## Sheets that contain magnesium: ionisation energy, electron affinity and minimum direct gap

We calculate the ionisation energy, electron affinity and minimum direct gap of 14 sheets that contain magnesium with PBE+D3(BJ), using VASP, and collect the results in the table below.

```
crystal                           form  ionisation energy (eV)  electron affinity (eV)  minimum direct gap (eV)
MgGeBr6                       2 layers                   7.068                     5.6                      1.5
MgSbSe3                   single layer                   5.877                     4.8                      1.2
MgCd2Cl6                      2 layers                   7.943                     4.0                      4.0
MgCdCl4                       5 layers                   7.853                     3.9                      4.0
MgAu2SiS4                     2 layers                   5.311                     3.5                      1.8
MgZnCl4                       3 layers                   7.895                     3.5                      4.4
MgPb3I8                   single layer                   6.191                     3.5                      2.7
Mg2ZnCl6                  single layer                   8.044                     3.0                      5.1
CaMg2I6                   single layer                   6.396                     2.8                      3.7
MgI2       parallel, I over a deeper I                   6.321                     2.7                      3.9
MgBr2                         2 layers                   7.314                     2.6                      4.7
MgCl2             parallel, Cl over Cl                   8.212                     2.3                      5.9
MgCdH4O4                  single layer                   4.213                     1.7                      2.6
Mg2H2O3                       3 layers                   3.786                     1.0                      2.8
```

Most crystals that have a higher ionisation energy also show a larger minimum direct gap. The tendency does not hold for MgGeBr6 and Mg2H2O3. With 7.068 eV against 3.786 eV, MgGeBr6 has the higher ionisation energy, yet its minimum direct gap (1.5 eV) is smaller than that of Mg2H2O3 (2.8 eV). Of all crystals in the table, MgCl2 has the largest minimum direct gap (5.9 eV) and MgSbSe3 the smallest (1.2 eV).